# Crystals that contain magnesium: calculated volume per atom, band gap and effective hole mass

For 9 crystals that contain magnesium, the volume per atom, band gap and effective hole mass were calculated with LDA. The program used was SIESTA 5.4.2. The table below shows the results. Some of these crystals exist only on paper. Calculations like these do not show which of them can be made.

```
crystal,structure,volume per atom (Å³),band gap (eV),hole mass (mₑ)
MgZnSi2O6,R3,8.71,4.96,2.124
MgGeO3,R-3,9.68,3.80,1.984
Mg2GeO4,spinel,9.90,3.17,0.887
Mg3ZnO4,Cm,10.91,2.26,2.071
MgZr4ZnO10,Amm2,13.16,4.18,3.193
MgZn3S4,Pmm2,19.79,2.50,0.419
MgCd3Se2S2,Amm2,24.92,1.19,0.279
Mg5TeSe2S2,R3m,25.71,1.28,0.466
MgCd2Te3,I-4m2,33.08,1.25,0.229
```

Among these crystals, the volume per atom ranges from 8.71 Å³ for MgZnSi2O6 to 33.08 Å³ for MgCd2Te3. Crystals with a larger band gap mostly have a smaller volume per atom. This is a tendency, not a strict rule. MgZr4ZnO10 and Mg2GeO4 do not follow this tendency. MgZr4ZnO10 has the larger band gap (4.18 eV against 3.17 eV), but its volume per atom is larger (13.16 Å³ against 9.90 Å³). Split the table in two groups. The 5 crystals that contain oxygen have a mean volume per atom of 10.47 Å³, and all others have a mean of 25.88 Å³.